The following table gives the calculated density, mean nearest-neighbour distance, lattice parameter c and density of states near the Fermi level of 6 crystals of the NiAs type that contain silicon. The calculations were carried out with LDA in VASP 6.6.1. Volumes obtained with LDA are usually slightly smaller than the measured ones, so the densities come out slightly too high.

```
crystal  density (g/cm³)  mean nearest-neighbour distance (Å)  c (Å)  DOS within 0.2 eV of the Fermi level (states/eV per atom)
SiC                 4.04                                 2.02  4.715                                                       0.11
FeSi                6.47                                 2.32  6.902                                                       0.89
RuSi                7.75                                 2.41  5.881                                                       0.53
PdSi                7.38                                 2.48  5.320                                                       0.45
GaSi                4.69                                 2.59  5.559                                                       0.42
SiSn                5.60                                 2.80  6.968                                                       0.51
```

Among the crystals listed, FeSi has the highest density of states near the Fermi level, at 0.89 states/eV per atom, whereas the lowest density of states near the Fermi level, 0.11 states/eV per atom, belongs to SiC. In general, a larger lattice parameter c is accompanied by a higher density of states near the Fermi level, although the relation is not strict. An exception is provided by GaSi and PdSi. The lattice parameter c is larger for GaSi, at 5.559 Å compared with 5.320 Å, yet the density of states near the Fermi level of GaSi is lower, at 0.42 states/eV per atom compared with 0.45 states/eV per atom. The comparison of FeSi with SiSn is instructive. With a lattice parameter c of 6.902 Å and 6.968 Å, respectively, the two are almost alike in this respect, but their densities of states near the Fermi level of 0.89 states/eV per atom and 0.51 states/eV per atom are clearly distinct.